Computed Young's modulus, bulk modulus, maximum zone-centre phonon frequency without LO shift and Debye temperature for crystals that contain molybdenum

For 9 crystals that contain molybdenum, we calculated the Young's modulus, bulk modulus, maximum zone-centre phonon frequency without LO shift and Debye temperature. The calculations used MACE-MPA-0 and were carried out in MACE 0.3.16.

\begin{tabular}{lrrrrr}
\hline
crystal & structure & Young's modulus (GPa) & bulk modulus (GPa) & max. phonon at Γ, no LO shift (cm⁻¹) & elastic Debye temperature (K) \\
\hline
CrMo7N8 & Pmm2 & 522 & 403.11 & 659.22 & 742.31 \\
NbMoN2 & Imm2 & 409 & 383.31 & 583.64 & 646.79 \\
TaRhWMo & F-43m & 155 & 291.43 & 185.65 & 259.40 \\
MoB4 & Immm & 503 & 272.90 & 829.42 & 1005.16 \\
Ta5Mo3 & P4/mmm & 197 & 251.31 & 219.21 & 290.44 \\
TiMo3 & R-3m & 229 & 248.72 & 259.84 & 414.31 \\
TiCo3Rh3Mo & P-4m2 & 299 & 233.21 & 233.42 & 481.36 \\
MoSiGe & Pmn2\_1 & 296 & 190.09 & 343.14 & 543.29 \\
ZrHfMo2O8 & C222 & 99 & 159.69 & 711.12 & 344.89 \\
\hline
\end{tabular}

Look down the table, and a pattern appears. A higher Debye temperature generally goes with a higher maximum zone-centre phonon frequency without LO shift. MoSiGe and ZrHfMo2O8 go against this tendency. MoSiGe has the higher Debye temperature, 543.29 K against 344.89 K. Yet its maximum zone-centre phonon frequency without LO shift is lower, 343.14 cm⁻¹ against 711.12 cm⁻¹. At the top of the maximum zone-centre phonon frequency without LO shift scale sits MoB4, with 829.42 cm⁻¹. At the bottom sits TaRhWMo, with 185.65 cm⁻¹.